Computed formation energy, density and volume per atom for crystals of two elements

Calculated with PET-OMat-S in UPET, the formation energy, density and volume per atom of 11 crystals of two elements are summarized in the following table.

| crystal | structure | formation energy (eV/atom) | density (g/cm³) | volume per atom (Å³) |
|---|---|---|---|---|
| SnPb | Pmma | 0.156 | 6.75 | 40.1 |
| CrW4 | R-3m | 0.058 | 17.03 | 15.4 |
| CrB2 | P6/mmm | −0.342 | 5.39 | 7.6 |
| ThSn | CsCl type | −0.421 | 9.98 | 29.2 |
| LuSi2 | P6/mmm | −0.430 | 7.01 | 18.2 |
| Nb4Se3 | R-3m | −0.221 | 7.65 | 18.9 |
| TbAl4 | Imma | −0.350 | 4.62 | 19.2 |
| ThSi2 | I4/mmm | −0.268 | 7.87 | 20.3 |
| Ce2Zn17 | R-3m | −0.237 | 7.35 | 16.5 |
| Ta2Ga3 | P4/m | −0.137 | 11.49 | 16.5 |
| Hf3Ge2 | P4/mbm | −0.695 | 11.92 | 19.0 |

In the present data, density and volume per atom vary largely independently of each other. Density is the mean atomic mass divided by the volume per atom. With the mass in u and the volume in Å³, multiplying by 1.6605 gives the density in g/cm³. CrW4 shows the highest density in the set, 17.03 g/cm³, and TbAl4 the lowest, 4.62 g/cm³.